# Numerical results for crystals of space group I4/mmm that contain phosphorus: elastic constant C44, transverse speed of sound, volume per atom and Poisson's ratio

This table contains 7 crystals of space group I4/mmm that contain phosphorus. For each, the elastic constant C44, transverse speed of sound, volume per atom and Poisson's ratio were calculated with PBEsol in the unnamed code.

```
crystal,C44 (GPa),transverse speed of sound (km/s),volume per atom (Å³),Poisson's ratio
Sc2PC2,103.9,5.367,12.40,0.208
Ca4P2O,41.1,4.182,21.09,0.214
CsCr2P2,19.8,2.373,22.26,0.241
Sr2Ti2P2OF2,44.7,3.377,16.57,0.264
YSc2InP4,39.6,3.407,19.95,0.272
LaScP,22.8,2.384,22.57,0.323
GaNi7P2,101.2,3.219,11.31,0.326
```

Crystals with a larger volume per atom tend to have a lower elastic constant C44. The tendency does not hold for Sc2PC2 compared with GaNi7P2. Although the volume per atom of Sc2PC2 is larger, at 12.40 Å³ against 11.31 Å³, its elastic constant C44 of 103.9 GPa is higher than the 101.2 GPa of GaNi7P2. In the table, the elastic constant C44 of Sc2PC2 (103.9 GPa) is the highest, and that of CsCr2P2 (19.8 GPa) the lowest.